Results for crystals of space group I4/mmm: mean nearest-neighbour distance and band gap

With MS1 in VASP, the mean nearest-neighbour distance and band gap were calculated for 10 crystals of space group I4/mmm, and the table collects the results.

\begin{tabular}{lrr}
\hline
crystal & mean nearest-neighbour distance (Å) & band gap (eV) \\
\hline
Ge & 2.436 & 0.0 \\
TiCo2Si2 & 2.320 & 0.0 \\
Ba3Tl2O6 & 2.309 & 0.0 \\
Si & 2.347 & 0.8 \\
Ba3In2O6 & 2.262 & 1.1 \\
Ba3Ga2O6 & 2.163 & 1.3 \\
Ba4ZrHfTi2O12 & 2.184 & 2.3 \\
Ba2SnO4 & 2.240 & 3.2 \\
Ba2ZrO4 & 2.257 & 3.5 \\
Ca2ZrO4 & 2.106 & 3.6 \\
\hline
\end{tabular}

A larger mean nearest-neighbour distance mostly goes with a smaller band gap. The tendency does not hold for Ba2ZrO4 and Ba3Ga2O6: the mean nearest-neighbour distance of Ba2ZrO4 is larger (2.257 Å against 2.163 Å), but its band gap, 3.5 eV, is larger than that of Ba3Ga2O6, 1.3 eV. Also contrary to the tendency, Si has a larger mean nearest-neighbour distance than Ba3Tl2O6, 2.347 Å compared with 2.309 Å, while its band gap, at 0.8 eV, is larger than the 0.0 eV found for Ba3Tl2O6.